This table holds calculated values of net spin moment per atom, degree of spin polarisation near the Fermi level and Fermi velocity for 7 crystals of the WC type. The calculations used LAK and were run in VASP. All crystals entered the calculations in structures previously relaxed with PBE.

```
crystal  net moment per atom (μB)  degree of spin polarisation (%)  mean Fermi velocity (×10⁵ m/s)
TbTe                          3.3                             83.3                            0.52
NiAu                          0.3                             81.4                            2.36
NiPd                          0.6                             76.4                            3.03
CoPd                          1.2                             75.6                            3.37
NiPt                          0.6                             65.0                            3.86
CoRh                          1.4                             50.3                            4.72
CoCu                          0.9                             37.6                            5.77
```

The Fermi velocity spans from 0.52 ×10⁵ m/s for TbTe to 5.77 ×10⁵ m/s for CoCu. Sorted by Fermi velocity, the crystals stand in exactly the reverse order of that by degree of spin polarisation near the Fermi level, without exception. Averaged over the 3 crystals that contain cobalt, the Fermi velocity is 4.62 ×10⁵ m/s. The remaining crystals average 2.44 ×10⁵ m/s.